Results for crystals of three elements: volume per atom, density and maximum zone-centre phonon frequency without LO shift

Scope: 15 crystals of three elements. Quantities: volume per atom, density and maximum zone-centre phonon frequency without LO shift. All were calculated with MACE-MPA-0 in MACE.

```
crystal   structure  volume per atom (Å³)  density (g/cm³)  max. phonon at Γ, no LO shift (cm⁻¹)
TaRuN2          P-6                 10.84            11.87                                468.07
Mn3RuO8          Pm                 11.26             4.84                                521.62
ScNbO4       P2_1/c                 11.26             4.96                                749.81
CoNi2Ru         R3m                 11.88             9.69                                257.14
NbMnO4         Cmmm                 11.90             4.93                                720.51
Al2CoNi        P4mm                 12.40             5.74                                313.72
Ca2MgO3       P-3m1                 12.57             3.36                                545.36
FeNi2Pt        P3m1                 12.79            11.95                                261.73
Au2SeO2      I4/mmm                 13.89            12.07                                456.14
MnRhP4         P2/m                 13.96             5.58                                395.61
Sc2SO2       I4/mmm                 14.05             3.64                                578.08
Hf3Nb3C4       P3m1                 14.32            10.00                                585.90
MgCuS2        P-6m2                 19.82             3.18                                476.83
Zn2TeS       P4/mmm                 20.39             5.91                                180.89
Hf3TiS8        Pmm2                 25.98             4.47                                364.14
```

The volume per atom of Hf3TiS8 is the largest in the set (25.98 Å³). The volume per atom of TaRuN2 is the smallest (10.84 Å³). In this table the maximum zone-centre phonon frequency without LO shift and the volume per atom show no clear relation. Grouped by whether they contain sulfur: mean volume per atom is 20.06 Å³ for the 4 that do and 12.46 Å³ for those that do not.